PBE calculations with VASP were performed for 16 films with (0001) faces, and the resulting work function and density of states near the Fermi level are given in the table.

\begin{tabular}{lrrrr}
\hline
crystal & crystal structure & film & work function (eV) & DOS within 0.2 eV of the Fermi level (states/eV per atom) \\
\hline
LaY2(0001) & – & 9 Å, Y at the surface & 3.235 & 2.514 \\
Tl(0001) & hcp & 13.9 Å & 3.485 & 0.532 \\
In2Tl3(0001) & – & 14 Å, In at the surface & 3.738 & 0.561 \\
Pb(0001) & hcp & 11.9 Å & 3.749 & 0.550 \\
GaBP2(0001) & – & 13 Å, B at the surface & 3.906 & 0.445 \\
Fe4CoNi2(0001) & R-3m & 17.2 Å & 3.906 & 1.054 \\
Al3Pd2(0001) & P-3m1 & 20.9 Å & 4.229 & 0.239 \\
Ti9In2Sn(0001) & – & 7 Å, In at the surface & 4.292 & 1.232 \\
Ti(0001) & – & 9 Å, Ti at the surface & 4.436 & 1.736 \\
Ga3Ni2(0001) & P-3m1 & 14.8 Å & 4.449 & 0.289 \\
GeSn(0001) & P-6m2 & 14.4 Å, H-capped & 4.496 & 0.027 \\
Cu(0001) & P6\_3/mmc & 14.7 Å & 4.771 & 0.336 \\
Ru(0001) & – & 9 Å, Ru at the surface & 5.008 & 1.278 \\
RhRu(0001) & – & 9 Å, Rh at the surface & 5.110 & 1.252 \\
Ir(0001) & hcp & 11.1 Å & 5.571 & 1.146 \\
Pt2Rh(0001) & – & 14 Å, Pt at the surface & 5.580 & 2.049 \\
\hline
\end{tabular}

The highest density of states near the Fermi level is found for LaY2(0001) (2.514 states/eV per atom), the lowest for GeSn(0001) (0.027 states/eV per atom). For the crystals considered here, work function and density of states near the Fermi level vary largely independently of each other. Similar work functions are obtained for Ti(0001) and Ga3Ni2(0001) (4.436 eV against 4.449 eV), whereas their densities of states near the Fermi level are clearly distinct (1.736 states/eV per atom against 0.289 states/eV per atom).